**Crystals that contain oxygen: calculated volume per atom and maximum atomic spin moment**

Here we compare 11 crystals that contain oxygen in terms of their volume per atom and maximum atomic spin moment. The values were computed with PBE+U, using VASP. Only the mean atomic mass is not a calculated quantity here. It is determined by the chemical formula.

```
crystal      structure  volume per atom (Å³)  mean atomic mass (u)  max. spin moment of an atom (μB)
K3VO3            P2_13                  22.9                    31                               0.0
Al2Co2Bi2O9       Pbam                  12.2                    49                               0.0
CaV2Pb2O7       Cmc2_1                  13.8                    56                               1.0
Sr2CoSn2O7     P-42_1m                  17.2                    49                               2.7
Sr2Co2O5            Cc                  13.7                    41                               2.9
FeSeO4            Cmcm                  13.3                    33                               3.8
Cr2Te2O7          Imma                  12.8                    43                               3.8
Mn2AgO4         spinel                  12.2                    40                               3.9
Mn3FeP4O16          Pm                  12.1                    25                               4.3
Mn3ZnFe8O16        R3m                  11.4                    33                               4.5
MnCrNiO4          Cmcm                  12.0                    33                               4.6
```

There is a general tendency for the volume per atom to be smaller where the maximum atomic spin moment is larger. One exception is Sr2Co2O5: its maximum atomic spin moment of 2.9 μB is larger than that of Al2Co2Bi2O9 (0.0 μB), but its volume per atom, 13.7 Å³, is larger than the 12.2 Å³ of Al2Co2Bi2O9. For the 4 crystals that contain manganese, the maximum atomic spin moment averages 4.3 μB. The other crystals in the table average 2.0 μB.